Calculated maximum atomic spin moment and maximum gap near the Fermi level of point defects in crystals that contain magnesium

We report the maximum atomic spin moment and maximum gap near the Fermi level of 8 point defects in crystals that contain magnesium, calculated at the HSE06+D3(BJ) level with VASP. All structures had been optimised with PBE before the present calculations.

```json
[
  {"crystal": "Mg3ZnO4", "crystal structure": "R-3m", "defect": "Zn vacancy, cell of 31 atoms", "max. spin moment of an atom (μB)": 0.25, "max. gap near the Fermi level (eV)": 4.55},
  {"crystal": "MgSiN2", "crystal structure": "Pna2_1", "defect": "25% B", "max. spin moment of an atom (μB)": 0.31, "max. gap near the Fermi level (eV)": 4.28},
  {"crystal": "MgZnCl4", "crystal structure": "–", "defect": "16.7% Cu, sheet", "max. spin moment of an atom (μB)": 0.68, "max. gap near the Fermi level (eV)": 3.22},
  {"crystal": "MgTe", "crystal structure": "zinc blende", "defect": "6.25% Sb", "max. spin moment of an atom (μB)": 0.28, "max. gap near the Fermi level (eV)": 1.80},
  {"crystal": "Mg3Se2S", "crystal structure": "P3m1", "defect": "Sb-doped, cell of 24 atoms", "max. spin moment of an atom (μB)": 0.34, "max. gap near the Fermi level (eV)": 1.75},
  {"crystal": "MgAlGaO4", "crystal structure": "R3m", "defect": "25% N", "max. spin moment of an atom (μB)": 0.72, "max. gap near the Fermi level (eV)": 1.13},
  {"crystal": "MgZnSe2", "crystal structure": "P3m1", "defect": "Sb-doped, cell of 32 atoms", "max. spin moment of an atom (μB)": 0.34, "max. gap near the Fermi level (eV)": 0.95},
  {"crystal": "MgSnP2", "crystal structure": "P3m1", "defect": "O-doped, cell of 36 atoms", "max. spin moment of an atom (μB)": 0.06, "max. gap near the Fermi level (eV)": 0.73}
]
```

Of the crystals considered, the Zn vacancy in Mg3ZnO4 has the largest maximum gap near the Fermi level, at 4.55 eV, whereas O-doped MgSnP2 has the smallest, at 0.73 eV. For the crystals listed, knowledge of the maximum gap near the Fermi level gives little indication of the maximum atomic spin moment.